Minimum direct gaps in crystals that contain gallium

The values in the following table are the minimum direct gaps of 10 crystals that contain gallium. I obtained them from PBE+D4 calculations carried out in VASP. Before these calculations I relaxed the crystal structures with a different method, PBEsol. The mean atomic mass in the table is not a result of the calculations. It follows directly from the formula.

```
crystal        structure  mean atomic mass (u)  minimum direct gap (eV)
Cs2LiGaH4F2         C2/m                 38.45                    2.610
Ga2Se3            P6_122                 75.27                    1.149
GaAs            wurtzite                 72.32                    0.387
GaAl3N4               Pm                 25.84                    3.558
GaP          zinc blende                 50.35                    1.889
GaInO3               R-3                 46.51                    1.988
GaAlAs2             P3m1                 61.64                    0.733
Al3GaP4            P-43m                 34.32                    1.627
Al2GaInO6             Cm                 33.45                    3.080
Ga2O3               R-3c                 37.49                    2.996
```

The minimum direct gap ranges from 0.387 eV for GaAs to 3.558 eV for GaAl3N4. Where one crystal has a higher mean atomic mass than another, its minimum direct gap is usually smaller. Compare Cs2LiGaH4F2 and Al3GaP4. Although the mean atomic mass of Cs2LiGaH4F2 (38.45 u) is higher than that of Al3GaP4 (34.32 u), the minimum direct gap of Cs2LiGaH4F2 (2.610 eV) is larger than that of Al3GaP4 (1.627 eV).